A table of formation energy and band gap for crystals of space group C2

For 10 crystals of space group C2, the following table gives the formation energy and band gap as calculated with r2SCAN in GPAW 26.7.0. The mean atomic mass is included for reference and follows from the formula alone.

```
crystal,formation energy (eV/atom),band gap (eV),mean atomic mass (u)
SiGe2SnO8,-1.95,3.648,35.00
NiSi,-0.22,0.000,43.39
In7As2P5,-0.39,0.733,79.18
Li2Ga2TeS3,-1.07,3.005,47.14
TaNb2Al2W3,-0.15,0.000,121.53
Hg2GeSnAs2P2,-0.02,0.000,100.54
TaNbAg2O6,-2.11,1.952,58.56
TiGeSn2Se4S4,-0.59,1.347,66.84
Ti2WSi5Ge,-0.41,0.000,54.74
Ge2SnS6,-0.36,2.000,50.70
```

On the whole, crystals with a higher formation energy have a smaller band gap, though not every pair follows this. Not all crystals follow this pattern. The formation energy is higher for Li2Ga2TeS3 (−1.07 eV/atom) than for TaNbAg2O6 (−2.11 eV/atom), whereas the band gap of Li2Ga2TeS3 (3.005 eV) is larger than that of TaNbAg2O6 (1.952 eV). If we split the table, the 3 crystals that contain sulfur come to a mean band gap of 2.117 eV, against 0.905 eV for all others. Keep in mind that these calculations say nothing about whether every crystal here can be made, and some are known only on paper.